This entry collects density, volume per atom and shortest interatomic distance for 10 crystals of space group Pnma. The values come from PBEsol calculations carried out in the unnamed code.

```
crystal  density (g/cm³)  volume per atom (Å³)  shortest distance (Å)
SbSI                 5.4                  29.0                  2.498
CoBi3               11.3                  25.2                  2.608
Ga2Au               10.6                  17.5                  2.544
InPd2               11.2                  16.2                  2.704
PbF2                 8.6                  15.8                  2.412
IrGe                14.3                  15.4                  2.481
TiSi                 4.3                  14.5                  2.391
RuP                  8.3                  13.2                  2.344
NiSi                 6.1                  11.8                  2.264
HfO2                11.9                   9.8                  2.121
```

InPd2 has the largest shortest interatomic distance in the table, at 2.704 Å, while HfO2 has the smallest, at 2.121 Å. On the whole, the shortest interatomic distance tends to be larger where the volume per atom is larger. Compare SbSI and InPd2: the volume per atom is larger for SbSI (29.0 Å³ as opposed to 16.2 Å³), yet the shortest interatomic distance of SbSI is smaller, at 2.498 Å against 2.704 Å.